## Elastic constant C11 and Debye temperature in crystals of four elements

The table lists the calculated elastic constant C11 and Debye temperature of 16 crystals of four elements, obtained with PBEsol in GPAW 26.7.0.

| crystal | structure | C11 (GPa) | elastic Debye temperature (K) |
|---|---|---|---|
| Al3AsPN | P3m1 | 138 | 445 |
| La2LuScO6 | P-6m2 | 226 | 412 |
| LiBeCuIr | F-43m | 221 | 390 |
| SrGaGeH | P3m1 | 142 | 353 |
| Al3Ga3SbAs5 | P3m1 | 122 | 328 |
| Na2Zn2SeC | P4mm | 104 | 294 |
| Mg2ScCuS4 | I-42m | 78 | 292 |
| In4SbAs2P | I-42m | 79 | 237 |
| Zn3Cd3Se5S | P3m1 | 85 | 223 |
| SnPbTeS | R3m | 90 | 222 |
| BeAg2PbS4 | I-42m | 77 | 214 |
| SnPb2Te2S | P-3m1 | 88 | 210 |
| Li2Ag2TeSe | P4mm | 80 | 199 |
| KLiZnTe2 | I-4m2 | 57 | 175 |
| Cs2AlInCl6 | Fm-3m | 48 | 174 |
| CdHg2Te2S | P3m1 | 68 | 149 |

Debye temperature and elastic constant C11 tend to rise together, a higher Debye temperature mostly going with a higher elastic constant C11. Mg2ScCuS4 departs from this: its Debye temperature is higher than that of SnPb2Te2S (292 K against 210 K), yet its elastic constant C11 is lower (78 GPa against 88 GPa).